### Table of band gaps: crystals that contain iodine

This table holds calculated band gaps for 12 crystals that contain iodine. The method is LDA, and the program is GPAW. Structural relaxation used a different method, PBE. The mean atomic mass is derived from the formula alone.

```
crystal              band gap (eV)  mean atomic mass (u)
RbI (rock salt)                3.3                 106.2
CsPbI3 (Pnma)                  2.3                 144.2
CsPbIBr2 (Pmmm)                2.2                 125.4
TlI (rock salt)                2.0                 165.6
Cs2Pb2I3Cl3 (P-4m2)            1.7                 116.7
CsGeI2Br (Fmmm)                1.4                 107.8
CsPbI2Cl (P4/mmm)              1.4                 125.9
CsRbSn2I6 (P4/mmm)             0.4                 121.7
Ag2IBr (Imma)                  0.4                 105.6
NaSnIBr2 (P4/mmm)              0.2                  85.7
CoNiPI (P3m1)                  0.0                  68.9
Nb3As3I2Br (Cm)                0.0                  93.0
```

RbI and CsGeI2Br have nearly the same mean atomic mass (106.2 u and 107.8 u) but clearly different band gaps (3.3 eV and 1.4 eV). A higher mean atomic mass tends to go with a larger band gap. Against this tendency, the mean atomic mass of CsPbI2Cl exceeds that of RbI (125.9 u against 106.2 u), while its band gap is smaller: 1.4 eV against 3.3 eV. The 4 entries that contain lead average 1.9 eV in band gap, against 1.0 eV for all other entries.